Table of Poisson's ratio and bulk modulus, crystals of space group Imm2

The table lists Poisson's ratio and bulk modulus for 15 crystals of space group Imm2. All values were calculated with SevenNet-l3i5 in SevenNet.

```
crystal      Poisson's ratio  bulk modulus (GPa)
AlB2N3                 0.245              271.03
AlB2As3                0.258               75.67
AlB2Sb3                0.270               63.52
TaNbAsP                0.292              189.33
Ga2In3As5              0.292               51.69
AlB2P3                 0.299              152.31
TiMoP2                 0.310              165.10
Zr3HfNbN5              0.315              264.28
Hf2Ti2VN5              0.316              262.37
ZrHfVN3                0.318              250.84
Ge9Pb                  0.328               54.44
NbIr2RuO8              0.372              233.60
Zn3Cu2O5               0.425              124.91
KRu2BiO6               0.436              153.13
NiRu5Si3Ge3            0.454              242.50
```

NiRu5Si3Ge3 has the highest Poisson's ratio in the table, 0.454. The lowest Poisson's ratio belongs to AlB2N3, with 0.245. Sorting by Poisson's ratio gives no clear order in the bulk modulus.

Split the table by whether the crystals contain ruthenium. The 3 that do have a mean Poisson's ratio of 0.421. The others have a mean of 0.306. Compare TiMoP2 and Hf2Ti2VN5. The Poisson's ratio is 0.310 and 0.316, nearly equal. The bulk modulus is 165.10 GPa and 262.37 GPa, clearly different.